**Band gap on the k-point mesh, maximum atomic spin moment, volume per atom and formation energy across a set of crystals that contain germanium**

For 14 crystals that contain germanium, we calculated the band gap on the k-point mesh, maximum atomic spin moment, volume per atom and formation energy with PBE+U in VASP, and the results are listed in the table. Gaps under 0.1 eV are given as zero.

| crystal | gap on the k-point mesh (eV) | max. spin moment of an atom (μB) | volume per atom (Å³) | formation energy (eV/atom) |
|---|---|---|---|---|
| GdFe2CoGe2 (P6/mmm) | 0.0 | 7.0 | 15.19 | -0.249 |
| Gd2Zr3Ge3 (Amm2) | 0.0 | 7.0 | 22.14 | -0.734 |
| Ba2Ca2GdGe9 (R3m) | 0.0 | 7.0 | 24.33 | -0.359 |
| GdZnGe (P6_3/mmc) | 0.0 | 6.9 | 21.03 | -0.651 |
| Eu2Al2GaGe4 (Cmce) | 0.0 | 6.7 | 21.29 | -0.359 |
| EuRu2GeC (Cmcm) | 0.0 | 6.7 | 16.60 | -0.247 |
| Mn2CdGeO5 (P4/nmm) | 1.1 | 4.6 | 13.18 | -1.885 |
| MnFe6Ge2O9 (I4/mmm) | 0.1 | 4.3 | 14.16 | -1.119 |
| Na2CoGe2O6 (Fdd2) | 2.0 | 2.7 | 14.52 | -2.011 |
| LiNiGe3O8 (Pc) | 2.1 | 2.1 | 13.86 | -1.861 |
| V2Ge4Pb3O14 (P321) | 0.8 | 1.9 | 14.08 | -1.997 |
| GeNi2O4 (spinel) | 2.3 | 1.8 | 10.26 | -1.676 |
| VTlGeO5 (C2/c) | 0.0 | 1.1 | 13.04 | -1.934 |
| VCdGeO5 (C2/c) | 1.3 | 1.0 | 12.25 | -2.090 |

On the whole, volume per atom and maximum atomic spin moment move in the same direction here. Crystals with a larger volume per atom mostly show a larger maximum atomic spin moment. Eu2Al2GaGe4 and GdFe2CoGe2 run against this: Eu2Al2GaGe4 has the larger volume per atom (21.29 Å³ against 15.19 Å³), yet its maximum atomic spin moment is smaller (6.7 μB against 7.0 μB). Among the crystals that contain oxygen, of which there are 8, the maximum atomic spin moment averages 2.4 μB. The rest of the table averages 6.9 μB. Take Mn2CdGeO5 and VTlGeO5. Their volumes per atom are close, 13.18 Å³ and 13.04 Å³, while their maximum atomic spin moments are clearly apart, 4.6 μB and 1.1 μB.